The table lists the minimum optical phonon frequency and elastic constant C12 of 10 crystals that contain nitrogen, calculated with PET-OMat-S in UPET 0.3.1.

| crystal | structure | min. optical phonon at Γ (cm⁻¹) | C12 (GPa) |
|---|---|---|---|
| VSnN2 | R-3m | -312.99 | 95.1 |
| Nb4CN2 | I-4m2 | 147.75 | 105.3 |
| Y3Sc3GaN7 | R3m | 59.27 | 114.8 |
| Al2GaAsN4 | I-42m | 133.11 | 120.4 |
| HfTi2N3 | P-3m1 | 127.25 | 141.1 |
| NbVCN | P3m1 | 187.38 | 181.0 |
| Ga2InB3N6 | P3m1 | 66.06 | 220.5 |
| Nb2Ru3N5 | R-3m | -325.44 | 225.9 |
| VRuN2 | P4/mmm | -220.28 | 284.9 |
| YAl2Ga4SbN8 | I-4m2 | 65.50 | 292.3 |

NbVCN shows the highest minimum optical phonon frequency, 187.38 cm⁻¹, while Nb2Ru3N5 shows the lowest minimum optical phonon frequency, -325.44 cm⁻¹. In these data, the minimum optical phonon frequency gives no clear indication of the elastic constant C12.

Phonon frequencies listed with a negative sign are imaginary. A structure that has such a mode is not stable in the form considered here.